### Table of band gaps: crystals that contain oxygen

For 16 crystals that contain oxygen we have calculated the band gaps with RPBE, and the runs were done in Quantum ESPRESSO 7.5. The results are tabulated below. Before these calculations, all structures were relaxed with PBE. The mean atomic mass given in the table is simply taken from the formula of each crystal.

| crystal | structure | mean atomic mass (u) | band gap (eV) |
|---|---|---|---|
| Ta3NbO10 | Amm2 | 56.8 | 2.764 |
| Mg2TiSiO6 | Cm | 22.1 | 2.127 |
| TiZnO3 | R3c | 32.2 | 2.933 |
| Li2TiO3 | C2/m | 18.3 | 0.000 |
| TaNbO4 | Cmmm | 56.3 | 0.000 |
| TaAlO4 | I-4m2 | 45.3 | 2.442 |
| ZrO2 | Pca2_1 | 41.1 | 3.901 |
| Na2TaNbO6 | R3 | 41.6 | 2.798 |
| AlBiO3 | R32 | 56.8 | 1.356 |
| TaPb2BiO6 | R-3 | 90.0 | 2.046 |
| TiVO4 | P2 | 27.1 | 0.000 |
| NbV3O10 | Amm2 | 29.0 | 1.668 |
| Sr2RuSnO6 | I4/m | 49.1 | 0.000 |
| Zr2SiGeO8 | Cmm2 | 34.3 | 2.604 |
| BaSrTi2O6 | P4/mmm | 41.7 | 1.824 |
| YAlO3 | R32 | 32.8 | 4.302 |

In this table there is no clear relation between mean atomic mass and band gap. Mean atomic mass hardly separates Ta3NbO10 from TaNbO4 (56.8 u and 56.3 u), whereas band gap does so clearly (2.764 eV and 0.000 eV).